Calculated formation energy, volume per atom and density of crystals of space group P4/mmm that contain sulfur

We calculated the formation energy, volume per atom and density of 8 crystals of space group P4/mmm that contain sulfur with PBEsol, using VASP, and collected the results in this table. Unlike the other columns, the mean atomic mass is simply worked out from each formula. Keep in mind that these results say nothing about whether each crystal can be made. Some are known only from calculations.

\begin{tabular}{lrrrr}
\hline
crystal & mean atomic mass (u) & formation energy (eV/atom) & volume per atom (Å³) & density (g/cm³) \\
\hline
Ba2CeMoS6 & 70.31 & -1.4197 & 25.1 & 4.65 \\
Ba2CeCrS6 & 65.91 & -1.4071 & 24.9 & 4.39 \\
Ba2CeWS6 & 79.10 & -1.3880 & 24.9 & 5.28 \\
La2MnAlS6 & 55.21 & -1.3687 & 19.4 & 4.72 \\
SrHf2W2S6 & 91.33 & -1.0543 & 19.3 & 7.87 \\
CaHf2W2S6 & 87.01 & -0.9838 & 19.0 & 7.61 \\
Pb2SeS & 131.36 & -0.5345 & 27.1 & 8.05 \\
SnPbTeS & 121.39 & -0.3383 & 28.7 & 7.01 \\
\hline
\end{tabular}

The formation energy ranges from -1.4197 eV/atom for Ba2CeMoS6 up to -0.3383 eV/atom for SnPbTeS. On the whole, a higher formation energy goes along with a higher mean atomic mass in this table. La2MnAlS6 doesn't follow this tendency: its formation energy is higher than that of Ba2CeMoS6 (-1.3687 eV/atom against -1.4197 eV/atom), yet its mean atomic mass is lower (55.21 u against 70.31 u). The 3 crystals that contain cerium have a mean formation energy of -1.4049 eV/atom, the others one of -0.8559 eV/atom.